**Crystals that contain caesium: net spin moments per atom**

What follows are the calculated net spin moments per atom of 10 crystals that contain caesium. The method was PBEsol, and the program was Quantum ESPRESSO. The mean atomic mass is not a computed result. It follows directly from each formula.

| crystal | net moment per atom (μB) | mean atomic mass (u) |
|---|---|---|
| CsCrCl3 (P6_3/mmc) | 0.8 | 58 |
| Cs2NiO2 (I4/mmm) | 0.4 | 71 |
| Cs2VPbCl6 (Fm-3m) | 0.3 | 74 |
| Cs2VPbBr6 (Fm-3m) | 0.3 | 100 |
| Cs2VPbI6 (Fm-3m) | 0.3 | 129 |
| Cs2RuCl6 (Fm-3m) | 0.2 | 64 |
| Cs6ZnCoCl10 (I-42m) | 0.2 | 71 |
| Cs2CuF6 (Fm-3m) | 0.1 | 49 |
| CsVSb (P4/nmm) | 0.0 | 102 |
| CsMnSb (P4/nmm) | 0.0 | 103 |

There is no clear link between the mean atomic mass and the net spin moment per atom in these crystals.